Below you will find mean nearest-neighbour distance, basal-plane Drude plasma energy, basal-plane product of resistivity and mean free path and elastic constant C33 of 10 crystals of two elements. The numbers come from PBE calculations run in VASP.

| crystal | mean nearest-neighbour distance (Å) | basal-plane Drude plasma energy (eV) | basal-plane product of resistivity and mean free path (×10⁻¹⁶ Ω m²) | C33 (GPa) |
|---|---|---|---|---|
| TlBi2 (P6/mmm) | 3.357 | 6.7 | 12.75 | 67 |
| AgAu (P4/mmm) | 2.910 | 8.5 | 8.84 | 137 |
| In3Ni (P4/mmm) | 2.854 | 7.1 | 9.41 | 75 |
| AuHg (NiAs type) | 2.840 | 6.5 | 14.43 | 161 |
| PtPb (NiAs type) | 2.828 | 6.9 | 9.19 | 200 |
| TiW2 (I4/mmm) | 2.727 | 6.8 | 5.61 | 316 |
| CuIr (WC type) | 2.669 | 6.6 | 6.02 | 351 |
| MnNi (P4/mmm) | 2.529 | 5.0 | 9.87 | 141 |
| V3S2 (R32) | 2.285 | 2.0 | 20.41 | 268 |
| ZrB2 (P6/mmm) | 2.070 | 4.5 | 22.37 | 433 |

In most cases a larger mean nearest-neighbour distance goes along with a lower elastic constant C33. PtPb and MnNi are a case where it does not hold. PtPb has 2.828 Å for mean nearest-neighbour distance and MnNi has 2.529 Å, yet the elastic constant C33 of PtPb is higher, at 200 GPa against 141 GPa. Another exception is CuIr compared with V3S2. CuIr has the larger mean nearest-neighbour distance (2.669 Å against 2.285 Å), yet its elastic constant C33 of 351 GPa is higher than the 268 GPa of V3S2. For elastic constant C33, the range runs from 67 GPa for TlBi2 up to 433 GPa for ZrB2.